## Computed density, mean nearest-neighbour distance, bulk modulus and shear modulus for crystals of space group F-43m

Here we look at 12 crystals of space group F-43m. For each one, the density, mean nearest-neighbour distance, bulk modulus and shear modulus were computed with PBEsol, using VASP, and the results are collected in the table.

| crystal | density (g/cm³) | mean nearest-neighbour distance (Å) | bulk modulus (GPa) | shear modulus (GPa) |
|---|---|---|---|---|
| Si7GeC8 | 3.598 | 1.891 | 216.78 | 181.61 |
| TiAlFeCo | 6.676 | 2.484 | 206.67 | 133.60 |
| BaSrZrPdO6 | 6.546 | 2.162 | 170.12 | 95.25 |
| BaSrNiMoO6 | 6.408 | 2.105 | 153.14 | 76.33 |
| TiCu4Ir | 11.111 | 2.488 | 203.83 | 73.14 |
| SiCO4 | 2.153 | 1.405 | 184.39 | 70.81 |
| Mg4SiPbO8 | 5.075 | 1.895 | 148.28 | 67.67 |
| Li2GaIr | 8.843 | 2.562 | 106.13 | 43.91 |
| HfAl2Ru | 8.963 | 2.717 | 165.19 | 36.50 |
| AlCuAgPd | 8.999 | 2.634 | 154.48 | 31.91 |
| CsRbNaScF6 | 4.050 | 2.264 | 40.94 | 22.93 |
| Li4ZnCdCl8 | 2.877 | 2.406 | 34.13 | 12.65 |

A crystal with a larger mean nearest-neighbour distance will, more often than not, also have a higher density. Li4ZnCdCl8 and BaSrNiMoO6 run against this tendency. Li4ZnCdCl8 has the larger mean nearest-neighbour distance of the two (2.406 Å and 2.105 Å), while its density is lower (2.877 g/cm³ and 6.408 g/cm³). For density, the table runs from 2.153 g/cm³ for SiCO4 up to 11.111 g/cm³ for TiCu4Ir. TiAlFeCo and TiCu4Ir have nearly the same mean nearest-neighbour distance, 2.484 Å and 2.488 Å, but clearly different density: 6.676 g/cm³ against 11.111 g/cm³.